# Calculated minimum direct gap and mean nearest-neighbour distance of crystals that contain indium

Ran 10 crystals that contain indium in Quantum ESPRESSO with PBE. The table lists the resulting minimum direct gap and mean nearest-neighbour distance.

```
crystal     structure  minimum direct gap (eV)  mean nearest-neighbour distance (Å)
GaIn2AsP2        P3m1                     0.21                                 2.50
In2O3            Pnma                     0.38                                 2.14
Y2ScInN4       I4/mmm                     0.50                                 2.33
KIn2AgSe4         I-4                     0.58                                 2.71
Na2ScInO4       P-3m1                     1.25                                 2.14
AlIn3N4         Pm-3m                     1.31                                 2.29
Ga3InO6            R3                     2.01                                 1.98
Sc2Al3InN6       C2/m                     2.07                                 2.16
ScAl2InN4         R3m                     2.46                                 2.15
Cs2InTlF6       Fm-3m                     4.62                                 2.43
```

Cs2InTlF6 has the largest minimum direct gap in the table, 4.62 eV. GaIn2AsP2 has the smallest, 0.21 eV. Checked minimum direct gap against mean nearest-neighbour distance. No clear relation in this set.